Table of calculated elastic constant C44, density and shear modulus for crystals that contain carbon

For 10 crystals that contain carbon, the elastic constant C44, density and shear modulus were calculated with PBEsol using the unnamed code. The results are collected in the following table.

| crystal | structure | C44 (GPa) | density (g/cm³) | shear modulus (GPa) |
|---|---|---|---|---|
| Nb2PbC | P6_3/mmc | 85 | 10.414 | 80 |
| ZrTaNbVC4 | R3m | 233 | 8.900 | 205 |
| Ru4Si3C | R3 | 89 | 8.416 | 105 |
| ZrHfSiC | P4/mmm | 66 | 8.220 | 95 |
| ZrNbCN | I4_1md | 141 | 7.599 | 182 |
| Ti2MoCN2 | P3m1 | 210 | 6.659 | 185 |
| TiNbAlC | P-6m2 | 132 | 5.364 | 119 |
| AlCuC2O6 | R-3 | 5 | 3.886 | 25 |
| MgMnC2O6 | R-3 | 45 | 3.417 | 54 |
| CO2 | I-42d | 169 | 3.208 | 128 |

For the crystals listed, the density gives no reliable indication of the shear modulus.